## Net spin moment per atom and work function across films with (10-10) faces

I calculated the net spin moment per atom and work function for 16 films with (10-10) faces with PBE, using SIESTA, and put the results in the table below.

| crystal | crystal structure | film | net moment per atom (μB) | work function (eV) |
|---|---|---|---|---|
| Ta3Mo2N5(10-10) | – | 8 Å, Mo at the surface | 0.090 | 4.09 |
| FeGe(10-10) | P6/mmm | 14.3 Å | 0.817 | 4.12 |
| FeNi(10-10) | R-3m | 5.8 Å | 1.782 | 4.28 |
| FeCo4(10-10) | – | 11 Å, Fe at the surface | 1.873 | 4.29 |
| FeRu4(10-10) | – | 12 Å, Fe at the surface | 0.498 | 4.41 |
| TiCrS2(10-10) | P-3m1 | 11.7 Å | 0.902 | 4.42 |
| Co2Pd(10-10) | CdI2 type | 6.8 Å | 1.323 | 4.43 |
| Co(10-10) | – | 11 Å, Co at the surface | 1.688 | 4.49 |
| CoRu4(10-10) | – | 12 Å, Co at the surface | 0.319 | 4.51 |
| CoPd(10-10) | R-3m | 3.9 Å | 1.161 | 4.53 |
| Sc4V3In2N9(10-10) | – | 8 Å, In at the surface | 0.108 | 4.54 |
| Ni(10-10) | hcp | 17.2 Å | 0.662 | 4.55 |
| Co4Rh(10-10) | – | 11 Å, Rh at the surface | 1.520 | 4.67 |
| Co4Ru(10-10) | – | 11 Å, Ru at the surface | 1.382 | 4.67 |
| NbMnP2(10-10) | P-3m1 | 11.5 Å | 0.680 | 4.77 |
| NiPd(10-10) | P-3m1 | 9.3 Å | 0.514 | 4.95 |

The largest net spin moment per atom here belongs to FeCo4(10-10), at 1.873 μB. The smallest net spin moment per atom belongs to Ta3Mo2N5(10-10), at 0.090 μB. In this set, knowing the work function doesn't tell you much about the net spin moment per atom.